### Table of mean nearest-neighbour distance and density for crystals that contain tin

What follows are calculated mean nearest-neighbour distance and density for 16 crystals that contain tin. I did the calculations in the unnamed plane-wave code at the rVV10 level. The mean atomic mass I list is simply worked out from the formula of each crystal.

| crystal | structure | mean nearest-neighbour distance (Å) | mean atomic mass (u) | density (g/cm³) |
|---|---|---|---|---|
| Zr2MoSnS8 | P2/m | 2.524 | 54.5 | 3.98 |
| GeSnSb4S8 | R-3m | 2.762 | 66.8 | 4.50 |
| MoSnSeS3 | Pm | 2.493 | 65.0 | 4.78 |
| Ge3Sn | P-4m2 | 2.585 | 84.1 | 5.08 |
| GeSn | zinc blende | 2.709 | 95.7 | 5.19 |
| ZnHgSn2S4 | P4/nmm | 2.605 | 79.0 | 5.20 |
| TiSnSe4 | Pmc2_1 | 2.630 | 80.4 | 5.29 |
| ScGeSnSbSe5 | P3m1 | 2.818 | 83.7 | 5.30 |
| Ge2SnPbF8 | P1 | 2.053 | 51.9 | 5.37 |
| MgTiSnTe4 | R3m | 2.877 | 100.2 | 5.46 |
| Sn4Se3S | Pm | 2.774 | 93.0 | 5.49 |
| SnTeS | P-6m2 | 2.908 | 92.8 | 5.52 |
| GeSnSb4Se8 | R-3m | 2.893 | 93.6 | 5.63 |
| SnSb2Te2Se2 | Cm | 2.965 | 110.8 | 5.88 |
| LuSnPBr | R3m | 2.809 | 101.1 | 5.99 |
| CdAu2SnO4 | P4mm | 2.220 | 86.1 | 8.77 |

I get the highest density for CdAu2SnO4 (8.77 g/cm³) and the lowest density for Zr2MoSnS8 (3.98 g/cm³). There is a loose tendency for crystals with a higher density to have a higher mean atomic mass too. Compare Ge2SnPbF8 with Ge3Sn. The density of Ge2SnPbF8 is 5.37 g/cm³, that of Ge3Sn 5.08 g/cm³, but the mean atomic mass of Ge2SnPbF8, 51.9 u, is lower than that of Ge3Sn, 84.1 u. The reason Ge3Sn comes out less dense than Ge2SnPbF8, despite its heavier atoms, is the volume per atom. It is 27.49 Å³ for Ge3Sn and 16.06 Å³ for Ge2SnPbF8. I see this again for CdAu2SnO4 against MgTiSnTe4. The values of 8.77 g/cm³ and 5.46 g/cm³ make CdAu2SnO4 the one with the higher density, whereas its mean atomic mass, at 86.1 u, is lower than the value for MgTiSnTe4, 100.2 u. I should explain why MgTiSnTe4 is less dense than CdAu2SnO4 when its atoms are heavier. Its volume per atom is 30.50 Å³, compared with 16.31 Å³ for CdAu2SnO4, and that outweighs the extra mass. ScGeSnSbSe5 and Ge2SnPbF8 have nearly the same density (5.30 g/cm³ and 5.37 g/cm³), but their mean atomic masses differ clearly: 83.7 u and 51.9 u. Among the 6 crystals that contain sulfur, the mean density is 4.91 g/cm³, compared with 5.80 g/cm³ for the remaining ones.